# Calculated values of bulk modulus, elastic constant C44 and shear modulus for crystals of space group R3m

Using GFN1-xTB in tblite, we calculated the bulk modulus, elastic constant C44 and shear modulus of 12 crystals of space group R3m, which the table below summarizes.

| crystal | bulk modulus (GPa) | C44 (GPa) | shear modulus (GPa) |
|---|---|---|---|
| In7As5P2 | 56.6 | 14 | 16.2 |
| Ga2In3As4P | 59.6 | 10 | 17.0 |
| AlGa3TlAs5 | 49.8 | 19 | 22.6 |
| Ga5In2As7 | 58.3 | 21 | 24.4 |
| Al2GaIn4P7 | 68.9 | 26 | 28.5 |
| Al2Ga5As6P | 54.2 | 27 | 28.9 |
| AlGa4As5 | 56.6 | 26 | 29.1 |
| Al4GaAs4P | 65.4 | 26 | 30.3 |
| AlGa4As4P | 59.1 | 27 | 31.0 |
| Al2GaIn2P5 | 69.5 | 27 | 31.6 |
| Al3GaInP5 | 70.0 | 30 | 34.3 |
| Al3Ga2AsP4 | 67.1 | 32 | 36.7 |

A higher shear modulus is, in most cases, accompanied by a higher elastic constant C44. The trend does not hold for Al4GaAs4P and Al2Ga5As6P. Although the shear modulus of Al4GaAs4P is higher (30.3 GPa compared with 28.9 GPa), its elastic constant C44 is lower, at 26 GPa against 27 GPa. The mean shear modulus is 30.3 GPa among the 9 crystals that contain aluminium and 19.2 GPa among the rest.